# Formation energy, density and volume per atom of crystals of space group Imm2 that contain germanium

Below are the formation energy, density and volume per atom of 15 crystals of space group Imm2 that contain germanium. The values come from PBE calculations done in the unnamed plane-wave code, not from measurement. The column with the mean atomic mass needs no calculation, since the formula fixes it.

| crystal | formation energy (eV/atom) | mean atomic mass (u) | density (g/cm³) | volume per atom (Å³) |
|---|---|---|---|---|
| GeBi2Te3Se | -0.12 | 136.1 | 6.513 | 34.687 |
| GeBi2Te2S2 | -0.13 | 115.7 | 5.644 | 34.039 |
| GeSn | 0.06 | 95.7 | 5.274 | 30.125 |
| Sc2GeTe2S2 | -0.98 | 68.8 | 4.135 | 27.646 |
| SiGe2Sn | 0.08 | 73.0 | 4.707 | 25.758 |
| Si5Ge10Sn | 0.05 | 61.6 | 4.375 | 23.377 |
| SiGe | 0.02 | 50.4 | 3.806 | 21.968 |
| Si7Ge3 | 0.02 | 41.4 | 3.228 | 21.322 |
| Si4Ge4SnC | 0.25 | 53.4 | 4.294 | 20.636 |
| ZrSi4Ge4C | 0.13 | 50.6 | 4.119 | 20.402 |
| Si2GeSnC2 | 0.35 | 45.3 | 4.874 | 15.418 |
| W2MoSi4Ge2 | -0.24 | 80.1 | 9.356 | 14.223 |
| SiGe3Sn4O16 | -1.65 | 40.7 | 6.159 | 10.973 |
| Si3GeSn4O16 | -1.86 | 37.0 | 5.846 | 10.507 |
| Si3Ge3N8 | -0.37 | 29.6 | 5.271 | 9.320 |

In most cases, the crystal with the higher mean atomic mass also has the larger volume per atom. Compare W2MoSi4Ge2 and SiGe: W2MoSi4Ge2 has a higher mean atomic mass, 80.1 u against 50.4 u, and still its volume per atom of 14.223 Å³ is smaller than the 21.968 Å³ of SiGe. Of all entries, GeBi2Te3Se has the largest volume per atom (34.687 Å³), while Si3Ge3N8 has the smallest (9.320 Å³).